**Point defects in crystals that contain carbon: maximum shift of a host atom, defect formation energy and density of states near the Fermi level**

This table gives calculated values of maximum shift of a host atom, defect formation energy and density of states near the Fermi level for 9 point defects in crystals that contain carbon. The calculations were done with PBEsol in the unnamed code.

| crystal | crystal structure | defect | max. shift of a host atom (Å) | defect formation energy (eV) | DOS within 0.4 eV of the Fermi level (states/eV per atom) |
|---|---|---|---|---|---|
| Ta2NbC3 | P-3m1 | N interstitial, cell of 25 atoms | 0.198 | 3.9 | 0.311 |
| TiWC2 | P-6m2 | Ti interstitial, cell of 33 atoms | 0.144 | 2.3 | 0.369 |
| HfTaCN | Cm | Ta vacancy (site 2 of 3), cell of 23 atoms | 0.121 | 5.2 | 0.292 |
| Ti3CN2 | Immm | Ti vacancy (site 1 of 2), cell of 29 atoms | 0.096 | 5.2 | 0.271 |
| Si3GeC2 | Cmc2_1 | Ge-on-Si antisite (site 2 of 3), cell of 24 atoms | 0.083 | 0.8 | 0.177 |
| TaNb2C3 | P2/m | C vacancy (site 2 of 4), cell of 23 atoms | 0.075 | 0.3 | 0.350 |
| Hf3Nb2CN4 | R-3m | Nb-on-Hf antisite (site 2 of 2), cell of 40 atoms | 0.065 | 1.3 | 0.341 |
| Zr3NbC2N2 | R-3m | Zr-on-Nb antisite, cell of 32 atoms | 0.038 | -0.5 | 0.303 |
| Hf2Ta3C5 | Immm | Ta-on-Hf antisite, cell of 30 atoms | 0.036 | 0.7 | 0.280 |

Sorting the table by maximum shift of a host atom does not put the density of states near the Fermi level into any recognisable order.

Each defect is neutral, and its energy is given for atoms exchanged with the pure elements.